For 13 lutetium-doped crystals we collect here the distance to the site's neighbours and substitution energy, obtained from calculations with PET-OMat-S in UPET.

\begin{tabular}{lrrrr}
\hline
crystal & crystal structure & defect & mean distance to neighbours (Å) & substitution energy (eV) \\
\hline
NaScO2 & I4\_1/amd & Lu-doped, cell of 32 atoms & 2.25 & -0.37 \\
SrCaF4 & P4/mmm & Lu-doped, cell of 24 atoms & 2.28 & 1.74 \\
LaInPd2 & P6\_3/mmc & Lu-doped, cell of 32 atoms & 3.03 & 0.07 \\
InP & zinc blende & Lu-doped, cell of 32 atoms & 2.65 & -1.46 \\
CeMo2Si2C & Cmmm & Lu-doped, +1\% biaxial strain in the (110) plane, cell of 24 atoms & 2.61 & 0.54 \\
ScSbO4 & I-4 & Lu-doped, cell of 48 atoms & 2.06 & -0.37 \\
Ce2YO3 & P-3m1 & Lu-doped, cell of 24 atoms & 2.28 & -0.10 \\
LaAl2Ge2 & P-3m1 & Lu-doped, cell of 30 atoms & 3.02 & 0.78 \\
ScCd3 & P6\_3/mmc & Lu-doped, cell of 24 atoms & 3.17 & 0.03 \\
SnS2 & I4\_1/amd & Lu-doped, cell of 24 atoms & 2.70 & -2.98 \\
YC2 & I4/mmm & Lu-doped, cell of 24 atoms & 2.59 & 0.12 \\
Y3Ge5 & P-62c & Lu-doped, cell of 32 atoms & 3.11 & 0.33 \\
YMg2B6 & Cmmm & Lu-doped, cell of 36 atoms & 2.59 & -0.37 \\
\hline
\end{tabular}

In this set, no crystal exceeds Lu-doped ScCd3 in distance to the site's neighbours (3.17 Å), and none falls below Lu-doped ScSbO4 (2.06 Å). In this table, the substitution energy and the distance to the site's neighbours show no clear relation to each other.